Calculations with LDA in SIESTA were performed for 12 crystals of space group P-6m2, and the resulting longitudinal speed of sound, density and mean nearest-neighbour distance are collected in the table below. It should be noted that the mean atomic mass is taken from the formula rather than from the calculations.

| crystal | longitudinal speed of sound (km/s) | density (g/cm³) | mean atomic mass (u) | mean nearest-neighbour distance (Å) |
|---|---|---|---|---|
| ZrMoN2 | 7.73 | 8.4 | 54 | 2.1731 |
| HfWN2 | 6.47 | 15.3 | 98 | 2.1776 |
| TaCo6W | 6.28 | 13.5 | 90 | 2.4359 |
| TiWSi2 | 6.08 | 8.3 | 72 | 2.5644 |
| Zn3Pd | 4.87 | 9.4 | 76 | 2.5912 |
| Sc3Hf | 4.63 | 6.0 | 78 | 3.0731 |
| MgZnSe2 | 4.42 | 4.5 | 62 | 2.5140 |
| Ag3Pd | 4.41 | 11.5 | 108 | 2.7802 |
| Au3Pd | 3.70 | 18.0 | 174 | 2.7974 |
| Sn2SbCl | 3.34 | 5.7 | 99 | 3.0613 |
| Sn2SbBr | 3.32 | 6.0 | 110 | 3.0862 |
| Sn2SbI | 3.17 | 6.2 | 122 | 3.1285 |

The lowest longitudinal speed of sound is obtained for Sn2SbI, with 3.17 km/s, and the highest for ZrMoN2, with 7.73 km/s. Crystals with a higher longitudinal speed of sound mostly have a smaller mean nearest-neighbour distance.

Zn3Pd and MgZnSe2 run against this tendency. Although Zn3Pd has the higher longitudinal speed of sound (4.87 km/s, compared with 4.42 km/s for MgZnSe2), its mean nearest-neighbour distance of 2.5912 Å is larger than the 2.5140 Å of MgZnSe2. The 3 crystals that contain tin have a mean longitudinal speed of sound of 3.28 km/s, the others one of 5.40 km/s. Along Sn2SbCl 3.34 km/s, Sn2SbBr 3.32 km/s, Sn2SbI 3.17 km/s, where only one element moves down its group, each step is accompanied by a fall in the longitudinal speed of sound.